Calculations with VASP at the PBEsol level have now been completed for 12 crystals of space group P6_3/mmc, and the table gives their density and volume per atom. Unlike the other columns, the mean atomic mass comes from the formula and not from the calculations.

```
crystal  mean atomic mass (u)  density (g/cm³)  volume per atom (Å³)
MgS                        28              2.2                  20.9
S                          32              2.4                  22.1
CaO                        28              2.9                  16.1
ScHO2                      19              3.3                   9.9
GaSe                       74              5.0                  24.9
MoS2                       53              5.0                  17.9
Ti2GeC                     45              5.8                  13.0
SnO                        67              6.0                  18.8
SbSe2                      93              6.3                  24.7
MoSe2                      85              6.9                  20.3
MoTe2                     117              7.9                  24.7
Ni                         59              9.4                  10.4
```

With some exceptions, the crystals whose density is higher also show a higher mean atomic mass. The trend does not hold for Ni and SbSe2. Although Ni has the higher density (9.4 g/cm³ against 6.3 g/cm³), its mean atomic mass is lower: 59 u against 93 u. Despite heavier atoms, SbSe2 is less dense than Ni. Each atom of SbSe2 occupies 24.7 Å³, each of Ni only 10.4 Å³, and with density being mean atomic mass over volume per atom, this explains the result. The 3 crystals that contain sulfur have a mean density of 3.2 g/cm³, and the others one of 5.9 g/cm³. Along MoS2 5.0 g/cm³, MoSe2 6.9 g/cm³, MoTe2 7.9 g/cm³, one element is replaced by the next one down its group, and the density goes up at each step.